Calculated volume per atom and density for crystals of space group Pm

The table below gives the volume per atom and density for 15 crystals of space group Pm. All numbers come from PBE calculations run in VASP.

```
crystal        volume per atom (Å³)  density (g/cm³)
Cu4AgAs3S4                   20.120            4.918
NbPS5                        28.835            2.338
Al3GaAs2P2                   22.171            3.393
Ga3InSb2As2                  28.489            5.226
HfNbCo4Mo2Si4                13.223            8.491
Zr2TiMoSi4                   16.165            5.632
Al8As3P5                     21.813            2.833
MgZn2CdS4                    22.249            3.692
LaLu2YO6                     14.200            7.879
CeYZn2Cu2P4                  18.304            5.541
Ti4NbRuC3N3                  10.234            6.267
Si5Sn3                       25.721            4.007
ZrHfSiGeO8                   10.871            6.344
YSc4AlN6                     11.678            4.500
Ta3Nb3C2N4                   11.787           10.585
```

The columns for volume per atom and density show a trend. The density mostly decreases as the volume per atom increases. Comparing Ga3InSb2As2 and Al8As3P5 shows an exception. The volume per atom is larger for Ga3InSb2As2 (28.489 Å³) than for Al8As3P5 (21.813 Å³). The density, however, is higher for Ga3InSb2As2 (5.226 g/cm³) than for Al8As3P5 (2.833 g/cm³). Why is Ga3InSb2As2 denser than Al8As3P5, even with its larger volume per atom? The answer lies in the atomic masses. On average the atoms of Ga3InSb2As2 weigh 89.7 u. Those of Al8As3P5 weigh 37.2 u. The heavier atoms outweigh the extra volume. Zr2TiMoSi4 and YSc4AlN6 also do not follow the tendency. Of the two, Zr2TiMoSi4 has the larger volume per atom, 16.165 Å³ compared with 11.678 Å³. Its density, however, is higher. It is 5.632 g/cm³ for Zr2TiMoSi4 and 4.500 g/cm³ for YSc4AlN6. Density is the mean atomic mass over the volume per atom. For Zr2TiMoSi4, the volume per atom is larger than for YSc4AlN6. However, the mean atomic mass of Zr2TiMoSi4 is 54.8 u, while that of YSc4AlN6 is only 31.6 u. This higher mass makes Zr2TiMoSi4 the denser of the two. Of all crystals in the table, NbPS5 has the largest volume per atom, at 28.835 Å³. Ti4NbRuC3N3 has the smallest volume per atom, at 10.234 Å³. The 3 crystals that contain nitrogen have a mean volume per atom of 11.233 Å³. The other crystals have a mean volume per atom of 20.180 Å³.